The table below lists the minimum direct gaps of 8 crystals that contain sulfur, as calculated with LDA in SIESTA. All structures were first relaxed with PBEsol, and the calculations were then performed on them. Of the quantities listed, only the mean atomic mass is obtained from the formula rather than from the calculations.

| crystal | structure | minimum direct gap (eV) | mean atomic mass (u) |
|---|---|---|---|
| Zn2TeS | R3m | 0.4 | 72.6 |
| LiAgS2 | Pnnm | 0.8 | 44.7 |
| WPbS4 | I4_1/a | 0.8 | 86.5 |
| CdS | P6_3mc | 1.1 | 72.2 |
| Ca2Zr2S3O3 | Fmm2 | 1.2 | 40.7 |
| Ca2Hf2S3O3 | Fmm2 | 1.4 | 58.1 |
| MgZn2S3 | P3m1 | 2.4 | 41.9 |
| MgS | P6_3mc | 3.3 | 28.2 |

MgS shows the largest minimum direct gap in the table (3.3 eV), while the smallest belongs to Zn2TeS (0.4 eV). As the mean atomic mass increases, the minimum direct gap mostly decreases. Not every pair follows this pattern. For CdS the mean atomic mass is 72.2 u and for LiAgS2 it is 44.7 u, so CdS has the higher mean atomic mass, yet the minimum direct gap of CdS, 1.1 eV, is larger than the 0.8 eV of LiAgS2.